For 7 crystals that contain hafnium, we calculated the density of states near the Fermi level and Fermi velocity with PBEsol in Elk, and the results are gathered in the table below. The crystal structures were not relaxed with the same method. That step had already been done with PBE.

```
crystal,structure,DOS within 0.2 eV of the Fermi level (states/eV per atom),mean Fermi velocity (×10⁵ m/s)
HfWN2,P-6m2,0.30,2.699
HfTaC,P3m1,0.96,2.938
HfN,WC type,0.79,3.378
HfTaN2,P-3m1,0.42,4.811
HfN,zinc blende,0.33,7.341
HfAs,rock salt,0.47,8.108
HfP,rock salt,0.42,8.700
```

For the Fermi velocity, the two extremes are HfP, at 8.700 ×10⁵ m/s, and HfWN2, at 2.699 ×10⁵ m/s. If we compare the Fermi velocity with the density of states near the Fermi level, no consistent pattern appears for these crystals.